### The volume per atom, effective electron mass and effective hole mass of crystals of four elements

The table below lists the volume per atom, effective electron mass and effective hole mass of 13 crystals of four elements, all calculated with PBEsol in VASP.

| crystal | volume per atom (Å³) | electron mass (mₑ) | hole mass (mₑ) |
|---|---|---|---|
| ZnCu2SiSe4 (I-42m) | 20.8 | 0.070 | 0.183 |
| BeCd2PbSe4 (Pmm2) | 26.4 | 0.178 | 0.417 |
| Mg4Te2SeS (R3m) | 28.6 | 0.203 | 0.475 |
| KSiAsO (R3m) | 31.6 | 0.329 | 0.992 |
| ZnAlInSe4 (I-4) | 24.9 | 0.137 | 0.305 |
| Ba2CaWS6 (I4/m) | 24.2 | 0.380 | 0.369 |
| CsGeI2Br (Pmm2) | 38.5 | 0.193 | 0.070 |
| Cs2Ge2Br3Cl3 (P4mm) | 31.5 | 0.118 | 0.059 |
| AlIn4As3P2 (C2) | 25.9 | 0.036 | 0.088 |
| Li3InH8N4 (I-4) | 10.1 | 1.153 | 2.353 |
| TiMn2MoO7 (Cm) | 13.1 | 1.767 | 1.121 |
| KLaC2O6 (Pmn2_1) | 13.6 | 1.596 | 2.117 |
| YGa4BN6 (P3m1) | 11.4 | 0.220 | 1.139 |

Crystals with a larger effective hole mass mostly show a smaller volume per atom, although not every pair need follow this. KSiAsO and ZnCu2SiSe4 run against this pattern. KSiAsO has the larger effective hole mass (0.992 mₑ vs. 0.183 mₑ), and still its volume per atom, 31.6 Å³, is larger than the 20.8 Å³ found for ZnCu2SiSe4. The volume per atom is largest for CsGeI2Br (38.5 Å³) and smallest for Li3InH8N4 (10.1 Å³).